### Exercise: comparing density of states near the Fermi level and defect formation energy across point defects in crystals that contain carbon

Using PBEsol as implemented in Quantum ESPRESSO 7.5, the density of states near the Fermi level and defect formation energy were calculated for 11 point defects in crystals that contain carbon. The results are shown below.

<table>
<tr><th>crystal</th><th>crystal structure</th><th>defect</th><th>DOS within 0.4 eV of the Fermi level (states/eV per atom)</th><th>defect formation energy (eV)</th></tr>
<tr><td>V2AlC</td><td>P6_3/mmc</td><td>C-on-Al antisite, cell of 32 atoms</td><td>0.6</td><td>4.2</td></tr>
<tr><td>W2C</td><td>P-31m</td><td>H interstitial, cell of 28 atoms</td><td>0.5</td><td>0.3</td></tr>
<tr><td>VSiC2</td><td>P6_3mc</td><td>Si-on-C antisite (next to 3 Si and 1 V), cell of 32 atoms</td><td>0.5</td><td>2.4</td></tr>
<tr><td>MoSiC2</td><td>R3m</td><td>Mo interstitial, cell of 29 atoms</td><td>0.4</td><td>2.1</td></tr>
<tr><td>TaNbVC3</td><td>C2/m</td><td>Nb-on-Ta antisite, cell of 24 atoms</td><td>0.4</td><td>0.1</td></tr>
<tr><td>Ti5CN4</td><td>C2/m</td><td>N vacancy (site 1 of 2), cell of 29 atoms</td><td>0.4</td><td>2.8</td></tr>
<tr><td>Nb2CN</td><td>R-3m</td><td>Nb vacancy, cell of 27 atoms</td><td>0.3</td><td>2.9</td></tr>
<tr><td>ZrHfCN</td><td>P3m1</td><td>C vacancy, cell of 35 atoms</td><td>0.3</td><td>0.6</td></tr>
<tr><td>HfMoCN</td><td>P-6</td><td>Mo-on-Hf antisite (3-fold site), cell of 36 atoms</td><td>0.3</td><td>1.7</td></tr>
<tr><td>Zr4C3N</td><td>Pm-3m</td><td>N-on-C antisite, cell of 32 atoms</td><td>0.2</td><td>−2.2</td></tr>
<tr><td>ZrHfAl4C5</td><td>R3m</td><td>C interstitial, cell of 34 atoms</td><td>0.1</td><td>2.8</td></tr>
</table>

Looking down the defect formation energy column, the largest value belongs to the C-on-Al antisite in V2AlC (4.2 eV) and the smallest to the N-on-C antisite in Zr4C3N (−2.2 eV). The density of states near the Fermi level does not follow the defect formation energy in any clear way for these crystals. A mean defect formation energy of 0.4 eV is found for the 3 crystals that contain zirconium, and one of 2.1 eV for the rest.

The defects are neutral, and their energies are for atoms exchanged with the pure elements.